## Table of calculated mean nearest-neighbour distance and density for crystals of space group Pa-3

For 9 crystals of space group Pa-3, the mean nearest-neighbour distance and density were calculated with SevenNet-0 using SevenNet. The results are collected in the following table. The column for mean atomic mass is computed from the formula of each crystal and is independent of the method used.

| crystal | mean atomic mass (u) | mean nearest-neighbour distance (Å) | density (g/cm³) |
|---|---|---|---|
| PtBi2 | 204 | 2.8247 | 12.75 |
| PtSb2 | 146 | 2.7198 | 10.31 |
| PtAs2 | 115 | 2.4831 | 10.30 |
| PtP2 | 86 | 2.2676 | 8.96 |
| RuTe2 | 119 | 2.6740 | 8.74 |
| RuO2 | 44 | 2.0054 | 7.52 |
| GaSb | 96 | 2.6901 | 5.85 |
| CaTe2 | 98 | 2.9236 | 4.51 |
| AlSb | 74 | 2.6732 | 4.48 |

- Of the crystals in the table, CaTe2 has the largest mean nearest-neighbour distance at 2.9236 Å, and RuO2 the smallest at 2.0054 Å.
- There is a general tendency for the mean atomic mass to be higher in crystals with a larger mean nearest-neighbour distance.
- The tendency does not hold for GaSb and PtAs2: with 2.6901 Å the mean nearest-neighbour distance of GaSb is larger than the 2.4831 Å of PtAs2, while the mean atomic mass of GaSb, 96 u, is lower than that of PtAs2, 115 u.
- Along the series PtP2 2.2676 Å, PtAs2 2.4831 Å, PtSb2 2.7198 Å, PtBi2 2.8247 Å, in which a single element is exchanged for the one below it in its group, the mean nearest-neighbour distance becomes larger at each step.